Basal-plane product of resistivity and mean free path and basal-plane Drude plasma energy of crystals of space group R-3m that contain boron

Unnamed-code calculations with PBEsol give the basal-plane product of resistivity and mean free path and basal-plane Drude plasma energy of the 9 crystals of space group R-3m that contain boron listed here. The column of mean atomic mass follows directly from each formula.

| crystal | basal-plane product of resistivity and mean free path (×10⁻¹⁶ Ω m²) | mean atomic mass (u) | basal-plane Drude plasma energy (eV) |
|---|---|---|---|
| VB2 | 48.18 | 24.19 | 1.72 |
| Mg2Ni3B | 20.08 | 39.25 | 3.00 |
| MoB2 | 10.30 | 39.19 | 5.52 |
| WB2 | 9.44 | 68.49 | 6.07 |
| HfNbB2 | 9.51 | 73.25 | 6.13 |
| Hf2BC | 8.77 | 94.95 | 6.20 |
| ReB2 | 8.62 | 69.28 | 6.40 |
| TaSiB2 | 7.82 | 57.66 | 6.40 |
| InBP2 | 8.12 | 46.89 | 8.38 |

Crystals with a higher basal-plane Drude plasma energy mostly have a smaller basal-plane product of resistivity and mean free path. Counter to this, the basal-plane product of resistivity and mean free path of HfNbB2 (9.51 ×10⁻¹⁶ Ω m²) is larger than that of WB2 (9.44 ×10⁻¹⁶ Ω m²), although HfNbB2 has the higher basal-plane Drude plasma energy (6.13 eV against 6.07 eV). Among these crystals, VB2 shows the largest basal-plane product of resistivity and mean free path and TaSiB2 the smallest, with 48.18 ×10⁻¹⁶ Ω m² and 7.82 ×10⁻¹⁶ Ω m².